## Comparison of rubidium vacancies by calculated outward shift of the neighbours, maximum shift of a host atom and maximum gap near the Fermi level

For 11 rubidium vacancies, the outward shift of the neighbours, maximum shift of a host atom and maximum gap near the Fermi level were calculated with PBEsol using VASP, and the results are given in the table.

\begin{tabular}{lrrrrr}
\hline
crystal & crystal structure & defect & mean outward shift of neighbours (Å) & max. shift of a host atom (Å) & max. gap near the Fermi level (eV) \\
\hline
RbH & rock salt & Rb vacancy, cell of 31 atoms & 0.21 & 0.208 & 2.762 \\
Rb2SnCl6 & Fm-3m & Rb vacancy, cell of 35 atoms & 0.07 & 0.067 & 2.428 \\
CsRbH2 & P4/mmm & Rb vacancy, cell of 31 atoms & 0.16 & 0.376 & 2.410 \\
RbNbO3 & Amm2 & Rb vacancy, cell of 29 atoms & 0.01 & 0.062 & 2.238 \\
Rb2S & Pnma & Rb vacancy (3-fold site), cell of 23 atoms & 0.26 & 0.326 & 2.161 \\
Rb2PtCl6 & Fm-3m & Rb vacancy, cell of 35 atoms & 0.04 & 0.049 & 1.740 \\
Rb4MoS4 & P-43m & Rb vacancy, cell of 35 atoms & -0.07 & 0.531 & 1.711 \\
Rb2Sn2O3 & R-3m & Rb vacancy (site 2 of 2), cell of 27 atoms & 0.16 & 0.163 & 1.139 \\
Rb2PbCl6 & Fm-3m & Rb vacancy, cell of 35 atoms & 0.09 & 0.086 & 1.127 \\
RbNiCl3 & P6\_3/mmc & Rb vacancy, cell of 29 atoms & 0.04 & 0.063 & 0.676 \\
Rb2KAu3Sb2 & R-3m & Rb vacancy, cell of 31 atoms & -0.10 & 0.491 & 0.669 \\
\hline
\end{tabular}

The maximum shift of a host atom is largest for the Rb vacancy in Rb4MoS4 (0.531 Å) and smallest for the Rb vacancy in Rb2PtCl6 (0.049 Å). For the crystals considered here, maximum gap near the Fermi level and maximum shift of a host atom vary largely independently of each other.

For the Rb vacancy in RbNiCl3 and the Rb vacancy in Rb2KAu3Sb2, the maximum gap near the Fermi level is almost identical (0.676 eV against 0.669 eV), whereas the maximum shift of a host atom differs clearly (0.063 Å against 0.491 Å). A mean maximum shift of a host atom of 0.066 Å is obtained for the 4 crystals that contain chlorine, and one of 0.308 Å for the rest.